## Films that contain arsenic: minimum direct gap, surface energy and electron affinity

Below are PBE results for 12 films that contain arsenic. The calculations were run in VASP and give the minimum direct gap, surface energy and electron affinity of each crystal.

\begin{tabular}{lrrrrr}
\hline
crystal & crystal structure & film & minimum direct gap (eV) & surface energy (J/m²) & electron affinity (eV) \\
\hline
CuAsS(100) & Pnma & 11.4 Å & 0.23 & 0.32 & 4.161 \\
Al2Ga3As3P2(11-20) & R3m & 4.0 Å & 1.93 & 0.52 & 3.657 \\
In5As4P(11-20) & R3m & 6.5 Å & 0.87 & 0.50 & 4.381 \\
AlGa2As2P(11-20) & P3m1 & 8.0 Å & 1.52 & 0.64 & 4.040 \\
Bi4AsTe4I(010) & C2/m & 8.7 Å & 0.42 & 0.27 & 4.534 \\
Al3Ga2As2P3(11-20) & R3m & 7.9 Å & 1.52 & 0.73 & 4.170 \\
AlInAsP(11-20) & R3m & 4.1 Å & 1.98 & 0.44 & 3.616 \\
AlIn2SbAs2(100) & Imm2 & 6.5 Å & 0.71 & 0.48 & 4.532 \\
Ga5SbAs4(010) & Cm & 8.3 Å & 1.04 & 0.50 & 3.816 \\
Ga3As2N(100) & Imm2 & 7.6 Å & 1.17 & 0.46 & 4.029 \\
K2Sn2SbAs(11-20) & P3m1 & 6.5 Å & 0.55 & 0.30 & 2.798 \\
ScAsO4(110) & I4\_1/amd & 7.2 Å & 3.10 & 0.69 & 4.709 \\
\hline
\end{tabular}

No clear trend links the surface energy to the electron affinity here. Of all crystals listed, ScAsO4(110) has the largest electron affinity (4.709 eV). K2Sn2SbAs(11-20) has the smallest electron affinity (2.798 eV).